I ran PBE+U calculations in VASP 6.6.1 on 9 crystals of space group C2/m, and the table below collects their net spin moment per atom and volume per atom. I took the mean atomic mass from the formula, not from the calculations.

\begin{tabular}{lrrr}
\hline
crystal & net moment per atom (μB) & volume per atom (Å³) & mean atomic mass (u) \\
\hline
Li6Mn2O7 & 0.000 & 8.8 & 18 \\
NaCrS2O8 & 0.250 & 12.8 & 22 \\
Li3V2SbO6 & 0.000 & 10.3 & 28 \\
NaMn2CoO6 & 0.600 & 12.3 & 29 \\
Mg2Zn2FeO5 & 0.000 & 10.1 & 32 \\
NiSnOF5 & 0.375 & 13.1 & 36 \\
Sr6Nb2MnO12 & 0.238 & 15.2 & 46 \\
Rb3FeO3 & 0.000 & 21.3 & 51 \\
Cs2Cr2Bi2O7 & 0.000 & 22.8 & 69 \\
\hline
\end{tabular}

The mean atomic mass and the volume per atom tend to rise together in this table. I note an exception in Mg2Zn2FeO5 and NaCrS2O8. The mean atomic mass is 32 u for Mg2Zn2FeO5 and 22 u for NaCrS2O8, and the volume per atom is 10.1 Å³ and 12.8 Å³, so the volume per atom of Mg2Zn2FeO5 is smaller. I find the largest volume per atom for Cs2Cr2Bi2O7 (22.8 Å³) and the smallest for Li6Mn2O7 (8.8 Å³).